## Defect formation energy, outward shift of the neighbours and maximum shift of a host atom of point defects in crystals that contain aluminium

For 8 point defects in crystals that contain aluminium, the table gives defect formation energy, outward shift of the neighbours and maximum shift of a host atom as calculated with PBEsol in the unnamed code.

| crystal | crystal structure | defect | defect formation energy (eV) | mean outward shift of neighbours (Å) | max. shift of a host atom (Å) |
|---|---|---|---|---|---|
| Al2Ga2SiO8 | C2/m | O vacancy (next to 1 Al and 3 Ga), cell of 38 atoms | 5.80 | -0.06 | 0.19 |
| LiAlNi4Se8 | F-43m | Se-on-Ni antisite, cell of 28 atoms | 1.54 | 0.21 | 0.24 |
| La2Al2I | P6_3/mmc | I vacancy, cell of 29 atoms | 4.00 | -0.05 | 0.05 |
| Al2GaB2As5 | Imm2 | As-on-Al antisite (site 2 of 2), cell of 50 atoms | 2.22 | 0.12 | 0.14 |
| AlIn4As2P3 | R3m | In-on-As antisite (site 2 of 2), cell of 30 atoms | 2.12 | 0.11 | 0.24 |
| MnAlFe2 | Immm | Al vacancy, +0.75% biaxial strain in the (100) plane, cell of 31 atoms | 4.23 | -0.10 | 0.11 |
| TiNbAl2Ru4 | R-3m | Nb-on-Ti antisite, cell of 32 atoms | 0.37 | 0.01 | 0.02 |
| YAlRu3Si | P-6m2 | Ru-on-Al antisite, cell of 36 atoms | 1.99 | -0.01 | 0.04 |

Of all entries, the O vacancy in Al2Ga2SiO8 has the highest defect formation energy (5.80 eV) and the Nb-on-Ti antisite in TiNbAl2Ru4 the lowest (0.37 eV). As a rule, where the defect formation energy is higher, the outward shift of the neighbours is smaller. Compare the As-on-Al antisite in Al2GaB2As5 with the Nb-on-Ti antisite in TiNbAl2Ru4: defect formation energy 2.22 eV against 0.37 eV, outward shift of the neighbours 0.12 Å against 0.01 Å. The defect formation energy of the As-on-Al antisite in Al2GaB2As5 is higher, and still its outward shift of the neighbours is larger.